### Crystals that contain tin: effective electron mass and mean nearest-neighbour distance

The effective electron mass and mean nearest-neighbour distance of 10 crystals that contain tin were obtained from PW91 calculations run in SIESTA 5.4.2, and the results are tabulated here.

```
crystal,electron mass (mₑ),mean nearest-neighbour distance (Å)
Cs2SnPbBr3Cl3 (Pm),0.2,3.0232
Cs2Sn2Br3Cl3 (Amm2),0.2,2.9940
Sr3ZrSn2O9 (Cmmm),0.3,2.2291
BaZr2SnO6 (Pmm2),0.7,2.1803
Li2SnF6 (P-31m),0.8,2.0403
HfGeSn2O8 (Immm),0.2,2.0112
WSnO5 (I4mm),0.8,1.8714
Si2GeSnO8 (P1),0.6,1.7121
Si2SnO6 (C222),1.5,1.6763
Si3SnO8 (C2),0.8,1.6753
```

Crystals with a larger effective electron mass mostly had a smaller mean nearest-neighbour distance. Li2SnF6 and Si2GeSnO8 went against this. With an effective electron mass of 0.8 mₑ, Li2SnF6 exceeded Si2GeSnO8, at 0.6 mₑ, yet the mean nearest-neighbour distance of Li2SnF6 was 2.0403 Å and thus larger than the 1.7121 Å of Si2GeSnO8.